**Crystals of the NiAs type: basal-plane thermal expansion coefficient at 300 K, elastic constant C13 and lattice parameter a**

Here are 9 crystals of the NiAs type. The columns show basal-plane thermal expansion coefficient at 300 K, elastic constant C13 and lattice parameter a. These are calculated values. The method is PBEsol, and the program is Quantum ESPRESSO.

```json
[
  {"crystal": "PdSb", "basal-plane thermal expansion coefficient at 300 K (×10⁻⁶/K)": 11.7, "C13 (GPa)": 90.57, "a (Å)": 4.087},
  {"crystal": "PdTe", "basal-plane thermal expansion coefficient at 300 K (×10⁻⁶/K)": 11.9, "C13 (GPa)": 87.00, "a (Å)": 4.178},
  {"crystal": "AlRh", "basal-plane thermal expansion coefficient at 300 K (×10⁻⁶/K)": 13.2, "C13 (GPa)": 153.86, "a (Å)": 2.849},
  {"crystal": "TiAs", "basal-plane thermal expansion coefficient at 300 K (×10⁻⁶/K)": 5.8, "C13 (GPa)": 116.46, "a (Å)": 3.615},
  {"crystal": "NiAs", "basal-plane thermal expansion coefficient at 300 K (×10⁻⁶/K)": 10.4, "C13 (GPa)": 116.47, "a (Å)": 3.607},
  {"crystal": "VAs", "basal-plane thermal expansion coefficient at 300 K (×10⁻⁶/K)": 12.4, "C13 (GPa)": 152.37, "a (Å)": 3.222},
  {"crystal": "TiS", "basal-plane thermal expansion coefficient at 300 K (×10⁻⁶/K)": 13.5, "C13 (GPa)": 109.49, "a (Å)": 3.207},
  {"crystal": "AuSn", "basal-plane thermal expansion coefficient at 300 K (×10⁻⁶/K)": 16.2, "C13 (GPa)": 66.13, "a (Å)": 4.331},
  {"crystal": "AlRu", "basal-plane thermal expansion coefficient at 300 K (×10⁻⁶/K)": 9.3, "C13 (GPa)": 158.10, "a (Å)": 2.852}
]
```

The top value of the lattice parameter a belongs to AuSn: 4.331 Å. The bottom value belongs to AlRh: 2.849 Å. The elastic constant C13 and the lattice parameter a tend to move in opposite directions. A higher elastic constant C13 usually comes with a smaller lattice parameter a. An exception is NiAs compared with TiS. Its elastic constant C13 is higher: 116.47 GPa versus 109.49 GPa. Its lattice parameter a is larger: 3.607 Å versus 3.207 Å.